The effective hole mass and minimum direct gap shown here for 9 crystals that contain oxygen were not measured but calculated, with PBEsol+D3 as implemented in SIESTA. The crystal structures had been relaxed beforehand with PBE. Values of the mean atomic mass were taken from the chemical formula and did not come from the calculations.

| crystal | structure | mean atomic mass (u) | hole mass (mₑ) | minimum direct gap (eV) |
|---|---|---|---|---|
| MgZn3Cd2O6 | C222 | 45.10 | 0.4 | 0.57 |
| BaCO3 | Pnma | 39.47 | 2.3 | 4.27 |
| Mg2ZnCdO4 | P3m1 | 36.30 | 0.9 | 0.72 |
| Zn4SiGeO8 | I-4 | 35.02 | 3.3 | 2.31 |
| AlGa3O6 | Cm | 33.21 | 3.3 | 2.33 |
| Mg3CdO4 | P3m1 | 31.17 | 1.1 | 1.09 |
| SrCO3 | Pnma | 29.53 | 2.5 | 4.52 |
| Mg4Zn3O7 | R3m | 28.95 | 1.2 | 2.26 |
| Si3Ge2O10 | C2 | 25.97 | 2.2 | 4.57 |

Crystals with a larger effective hole mass generally also had a larger minimum direct gap. An exception to this tendency was Zn4SiGeO8: its effective hole mass was larger than that of Si3Ge2O10 (3.3 mₑ against 2.2 mₑ), yet its minimum direct gap was smaller (2.31 eV against 4.57 eV). Separating the 4 crystals that contain magnesium from the others gave a mean effective hole mass of 0.9 mₑ for the former and 2.7 mₑ for the latter.